### Calculated maximum gap near the Fermi level and maximum atomic spin moment of point defects in crystals that contain oxygen

The table below lists the maximum gap near the Fermi level and maximum atomic spin moment of 7 point defects in crystals that contain oxygen, calculated with PBE+D3 in CP2K 2026.2. The atomic positions and cell parameters were fixed at the result of a preceding relaxation with r2SCAN.

| crystal | crystal structure | defect | max. gap near the Fermi level (eV) | max. spin moment of an atom (μB) |
|---|---|---|---|---|
| SiO2 | P3_221 | Al-doped, cell of 27 atoms | 5.57 | 0.224 |
| BPO4 | I-4 | P vacancy, cell of 47 atoms | 5.18 | 1.177 |
| AlHO2 | Pa-3 | N-doped, cell of 32 atoms | 3.73 | 0.840 |
| MgCdC2O6 | R-3 | Li-doped, cell of 40 atoms | 3.71 | 0.070 |
| Li3AsO4 | Pmn2_1 | Cl-doped, cell of 32 atoms | 2.47 | 0.436 |
| ZnCdSiGeO6 | R3 | Ga-doped, cell of 40 atoms | 2.32 | 0.098 |
| K2Al2Sb2O7 | P-3m1 | Si-doped, cell of 26 atoms | 1.52 | 0.985 |

For the crystals listed, the maximum atomic spin moment gives no reliable indication of the maximum gap near the Fermi level. Of the crystals in the table, the P vacancy in BPO4 has the largest maximum atomic spin moment at 1.177 μB, and Li-doped MgCdC2O6 the smallest at 0.070 μB.